Table of crystals of space group Pmm2 that contain iodine with computed density and lattice parameter a

We computed density and lattice parameter a with LDA in CP2K 2026.2 for 13 crystals of space group Pmm2 that contain iodine, and the table gives the results.

\begin{tabular}{lrr}
\hline
crystal & density (g/cm³) & a (Å) \\
\hline
MgNiPI & 4.3 & 3.71 \\
Cr2SbIBr2 & 5.6 & 3.56 \\
MgZnI2Br2 & 4.4 & 4.02 \\
Cr2PIBr2 & 5.0 & 3.61 \\
MgCdI2Br2 & 4.5 & 4.21 \\
CdGeI2O2 & 6.2 & 3.64 \\
Cr2AsIBr2 & 5.4 & 3.65 \\
Cr2BiIBr2 & 6.4 & 3.57 \\
Cr4S3I4O & 5.0 & 3.55 \\
MgCuPI & 4.1 & 3.69 \\
MgZnPI & 3.8 & 4.08 \\
Cr2SeI2O & 5.6 & 3.46 \\
ZrMoPI & 7.0 & 3.38 \\
\hline
\end{tabular}

- On the whole, a crystal with a larger lattice parameter a usually has a lower density.
- The tendency does not hold for CdGeI2O2 and Cr4S3I4O. The lattice parameter a is 3.64 Å for CdGeI2O2 and 3.55 Å for Cr4S3I4O, while the density is 6.2 g/cm³ and 5.0 g/cm³ respectively, so the density of CdGeI2O2 is higher.
- Taking the 5 crystals that contain magnesium on their own gives a mean lattice parameter a of 3.94 Å, against 3.55 Å for the others.

A word of caution: some of these crystals exist only on paper. Calculations of this kind don't show whether all of them can be made.